Films with (001) faces that contain oxygen: surface energy and ionisation energy

For 7 films with (001) faces that contain oxygen, surface energy and ionisation energy were calculated with LDA, using Quantum ESPRESSO. The table gives the results.

| crystal | crystal structure | film | surface energy (J/m²) | ionisation energy (eV) |
|---|---|---|---|---|
| MgO(001) | rock salt | 4.2 Å | 1.151 | 5.582 |
| TiO2(001) | P4_2/mnm | 4.4 Å | 2.376 | 5.640 |
| Al2O3(001) | C2/m | 5.4 Å | 1.336 | 6.888 |
| AgTcO4(001) | I4_1/a | 11.1 Å | 0.396 | 7.092 |
| WPbO4(001) | I4_1/a | 11.6 Å | 0.411 | 7.133 |
| CaMoO4(001) | I4_1/a | 5.5 Å | 0.617 | 7.613 |
| SiO2(001) | P4_12_12 | 6.9 Å | 2.286 | 8.173 |

Of all entries, TiO2(001) shows the highest surface energy (2.376 J/m²) and AgTcO4(001) the lowest (0.396 J/m²). Across these crystals, ionisation energy does not follow surface energy in any clear way.